Here we report calculated bulk modulus and longitudinal speed of sound for 7 crystals of the CsCl type. All values come from PBEsol calculations run in VASP 6.6.1.

| crystal | bulk modulus (GPa) | longitudinal speed of sound (km/s) |
|---|---|---|
| CsAu | 15.00 | 1.85 |
| InBr | 27.41 | 2.66 |
| KNa | 5.37 | 2.92 |
| ThBi | 82.43 | 3.10 |
| ScCd | 76.54 | 4.50 |
| ScRh | 153.88 | 5.51 |
| AlNi | 172.85 | 6.78 |

Crystals with a higher bulk modulus tend to have a higher longitudinal speed of sound as well, though not necessarily without exceptions. One departure concerns CsAu and KNa. With 15.00 GPa, CsAu has a higher bulk modulus than KNa with 5.37 GPa, but its longitudinal speed of sound is lower: 1.85 km/s compared with 2.92 km/s. The bulk modulus ranges from 5.37 GPa for KNa to 172.85 GPa for AlNi.